The table below lists the density of states near the Fermi level, volume per atom and density of 12 crystals of two elements, all calculated with LDA in SIESTA. Keep in mind that LDA tends to underestimate volumes a little, which makes densities come out slightly high.

```
crystal    structure  DOS within 0.2 eV of the Fermi level (states/eV per atom)  volume per atom (Å³)  density (g/cm³)
MgSi2         rutile                                                        0.5                 23.30            1.911
In2Te3          R-3m                                                        0.3                 29.15            6.978
Ta3In         P4/mmm                                                        0.5                 17.94           15.221
SiPb2       fluorite                                                        0.4                 27.99            8.750
Rh2Ir           Immm                                                        1.1                 13.44           16.397
AlRh       NiAs type                                                        0.6                 13.52            7.977
AlPd       CsCl type                                                        0.3                 13.77            8.046
SnPb            P2/c                                                        0.6                 28.66            9.443
Ge3Sn           P3m1                                                        0.1                 25.52            5.476
IrRu5          P-6m2                                                        0.8                 13.26           14.560
Li2Mg    cubic Laves                                                        0.5                 18.45            1.146
CoAg         WC type                                                        1.3                 13.36           10.370
```

The volume per atom spans from 13.26 Å³ for IrRu5 up to 29.15 Å³ for In2Te3. On the whole, volume per atom and density of states near the Fermi level move in opposite directions here: a larger volume per atom usually comes with a lower density of states near the Fermi level.

One exception is SnPb. Its volume per atom is larger than that of AlPd (28.66 Å³ against 13.77 Å³), yet its density of states near the Fermi level is higher (0.6 states/eV per atom against 0.3 states/eV per atom). Although Rh2Ir and AlRh match closely in volume per atom, at 13.44 Å³ and 13.52 Å³, they differ clearly in density of states near the Fermi level, at 1.1 states/eV per atom and 0.6 states/eV per atom.